Density of states near the Fermi level and Fermi velocity of crystals that contain tantalum

The values in the table were obtained from PBEsol calculations in FLEUR MaX-R8.1 and cover the density of states near the Fermi level and Fermi velocity of 8 crystals that contain tantalum. The geometries came from an earlier relaxation with r2SCAN. The mean atomic mass was derived from the formula of each crystal rather than calculated.

\begin{tabular}{lrrrr}
\hline
crystal & structure & DOS within 0.2 eV of the Fermi level (states/eV per atom) & mean Fermi velocity (×10⁵ m/s) & mean atomic mass (u) \\
\hline
Ta2V & I4/mmm & 1.551 & 3.939 & 138 \\
TaCo & WC type & 1.424 & 2.673 & 120 \\
Ta2I & C2/m & 0.909 & 3.576 & 163 \\
TaMo3 & Fm-3m & 0.493 & 6.878 & 117 \\
TaMoN2 & P-6m2 & 0.456 & 4.810 & 76 \\
TiTaCN & P4/mmm & 0.347 & 7.927 & 64 \\
TaNbC2 & R-3m & 0.345 & 7.343 & 74 \\
HfTaB2 & P4/mmm & 0.317 & 7.695 & 95 \\
\hline
\end{tabular}

The Fermi velocity and the density of states near the Fermi level mostly ran in opposite directions: crystals with a higher Fermi velocity generally showed a lower density of states near the Fermi level. Ta2V did not follow this tendency. Its Fermi velocity was higher than that of TaCo (3.939 ×10⁵ m/s against 2.673 ×10⁵ m/s), yet its density of states near the Fermi level was higher, at 1.551 states/eV per atom against 1.424 states/eV per atom. Of the crystals in the table, Ta2V had the highest density of states near the Fermi level, at 1.551 states/eV per atom, and HfTaB2 the lowest density of states near the Fermi level, at 0.317 states/eV per atom.